Computed density and Young's modulus of crystals of 5 elements

Here 12 crystals of 5 elements are listed with density and Young's modulus. These values were calculated in the unnamed plane-wave code with PBEsol.

| crystal | structure | density (g/cm³) | Young's modulus (GPa) |
|---|---|---|---|
| MgZnCd2Te2Se2 | P1 | 5.21 | 44.0 |
| Ba2Fe2Se2Cl2O | I4/mmm | 5.49 | 48.1 |
| Al2Ga2GeSb2Te | C2 | 4.78 | 74.3 |
| Sc4AlGaIn4N10 | Pm | 6.46 | 283.6 |
| Zn2AlAgSe2S2 | Fmm2 | 4.71 | 68.1 |
| Lu4ScAl2GaO12 | R3 | 7.70 | 210.3 |
| ZrHfTiGeO8 | P2 | 5.75 | 141.2 |
| Sr2CaGa3Sn3H3 | R3 | 5.24 | 80.4 |
| MgZnSi2Sb2As2 | C2 | 4.44 | 72.5 |
| Sr3ZrTiRuO9 | P3m1 | 5.72 | 244.7 |
| Ga4Cu2P2Se3S | C2 | 4.99 | 96.5 |
| Y3ScIn4B4N12 | P3m1 | 5.47 | 121.5 |

The density is highest for Lu4ScAl2GaO12 (7.70 g/cm³). It is lowest for MgZnSi2Sb2As2 (4.44 g/cm³). The density and the Young's modulus tend to rise together in this table. Compare Ba2Fe2Se2Cl2O with Ga4Cu2P2Se3S. The density of Ba2Fe2Se2Cl2O is higher: 5.49 g/cm³ against 4.99 g/cm³. The Young's modulus of Ba2Fe2Se2Cl2O is lower: 48.1 GPa against 96.5 GPa. MgZnCd2Te2Se2 and MgZnSi2Sb2As2 form another exception. MgZnCd2Te2Se2 has the higher density of the two, at 5.21 g/cm³ against 4.44 g/cm³. Its Young's modulus, however, is lower than that of MgZnSi2Sb2As2, at 44.0 GPa against 72.5 GPa. The 3 crystals that contain scandium have a mean density of 6.54 g/cm³. For the others the mean is 5.15 g/cm³.